# Computed distance to the site's neighbours, maximum gap near the Fermi level and substitution energy of point defects in crystals that contain nitrogen

The table below collects the distance to the site's neighbours, maximum gap near the Fermi level and substitution energy of 13 point defects in crystals that contain nitrogen, all of which were calculated at the PBEsol level with VASP 6.6.1.

```
crystal     crystal structure                                                              defect  mean distance to neighbours (Å)  max. gap near the Fermi level (eV)  substitution energy (eV)
ZnN2O6                   Pa-3                                          As-doped, cell of 36 atoms                             1.66                                 2.5                      -1.1
AlBN2                    P3m1  Si-doped, −1% biaxial strain in the (0001) plane, cell of 36 atoms                             1.83                                 2.9                       1.4
Si3Ge3N8                 P31c                                          Al-doped, cell of 28 atoms                             1.85                                 3.7                      -0.7
Ge3N4                  P6_3/m                                          Al-doped, cell of 28 atoms                             1.85                                 2.2                      -1.1
Ge2SiN4                  Imma                                          Al-doped, cell of 28 atoms                             1.99                                 2.4                       1.2
Al4GaN5                   R3m                                          Sn-doped, cell of 40 atoms                             2.07                                 2.7                       3.3
NaNO2                    Imm2                                           W-doped, cell of 32 atoms                             2.08                                 1.1                       2.8
GaAl3N4                 Pm-3m                                          Zn-doped, cell of 32 atoms                             2.08                                 2.0                       1.7
AlGa3In2N6                 Cm                                          Sn-doped, cell of 36 atoms                             2.09                                 1.0                       0.9
AlGa2N3                 I-4m2                                          Sn-doped, cell of 30 atoms                             2.10                                 1.9                       4.7
Sc4AlN5                  R-3m                                          Cd-doped, cell of 40 atoms                             2.28                                 0.2                       5.1
Sc3In2N5                 C2/m                                          Zn-doped, cell of 30 atoms                             2.29                                 1.2                       1.0
YAlN2                    R-3m                                          Hg-doped, cell of 28 atoms                             2.40                                 1.0                       6.0
```

The data suggest that the distance to the site's neighbours is generally smaller in crystals whose maximum gap near the Fermi level is larger. A counterexample is provided by Al-doped Si3Ge3N8, whose maximum gap near the Fermi level is larger than that of As-doped ZnN2O6 (3.7 eV against 2.5 eV) while its distance to the site's neighbours is larger (1.85 Å against 1.66 Å). For the 3 crystals that contain germanium, the mean maximum gap near the Fermi level comes to 2.8 eV, and for the remaining crystals to 1.6 eV. Only neutral defects are considered, and their energies are stated for atoms exchanged with the pure elements.